# Formation energy, band gap and effective electron mass across crystals that contain oxygen, as calculated

Using r2SCAN as implemented in VASP 6.6.1, we computed the formation energy, band gap and effective electron mass of 11 crystals that contain oxygen, and the table shows them side by side.

| crystal | structure | formation energy (eV/atom) | band gap (eV) | electron mass (mₑ) |
|---|---|---|---|---|
| LiYSeO | P3m1 | -2.42 | 1.81 | 0.82 |
| ScAlO3 | R32 | -3.53 | 4.95 | 2.02 |
| CaZrO3 | I4/mcm | -3.58 | 4.29 | 0.84 |
| ZrSi2GeO8 | C2 | -2.80 | 5.27 | 0.62 |
| Ag2HgSiTeSe2O | Cm | -0.48 | 0.30 | 0.15 |
| SrHf2Si6PbO18 | P312 | -3.18 | 4.57 | 1.57 |
| K2O | antifluorite | -1.19 | 2.24 | 0.41 |
| Sr2CdSi2O7 | P-42_1m | -2.95 | 4.02 | 0.46 |
| Ca8Bi3PO2 | Amm2 | -1.77 | 1.36 | 0.26 |
| HfSn3O8 | C2/m | -2.39 | 2.70 | 0.30 |
| Ba3CaNb2O9 | P6_3/mmc | -3.27 | 3.68 | 1.08 |

A higher formation energy generally goes with a smaller effective electron mass here, although individual crystals may not follow it. LiYSeO and Sr2CdSi2O7 do not fit the pattern. The formation energy of LiYSeO, -2.42 eV/atom, is higher than that of Sr2CdSi2O7, -2.95 eV/atom, but its effective electron mass is larger: 0.82 mₑ versus 0.46 mₑ. The largest effective electron mass in the table belongs to ScAlO3, at 2.02 mₑ, and the smallest effective electron mass to Ag2HgSiTeSe2O, at 0.15 mₑ.

Calculations of this kind do not show whether all of these crystals can be made. Some of them exist only on paper.